The table lists the ionisation energy, effective hole mass and minimum direct gap of 7 sheets that contain iodine. All values were calculated with PBE+D3(BJ) in Quantum ESPRESSO.

```
crystal          form  ionisation energy (eV)  hole mass (mₑ)  minimum direct gap (eV)
AuI          2 layers                    4.85             0.4                      1.7
CdI2         2 layers                    6.25             0.6                      2.5
MgPb3I8      2 layers                    6.10             1.5                      2.6
LiIO4    single layer                    8.47             2.7                      2.9
PbI2     single layer                    6.33             1.1                      2.9
LaIO         2 layers                    6.47             0.6                      3.3
MgI2     single layer                    6.34             0.6                      4.1
```

Crystals with a higher ionisation energy mostly have a larger minimum direct gap as well. An exception is LiIO4. Its ionisation energy of 8.47 eV is higher than the 6.34 eV of MgI2. Its minimum direct gap of 2.9 eV is smaller than the 4.1 eV of MgI2. PbI2 and MgI2 have nearly the same ionisation energy: 6.33 eV and 6.34 eV. Their minimum direct gaps differ clearly: 2.9 eV and 4.1 eV.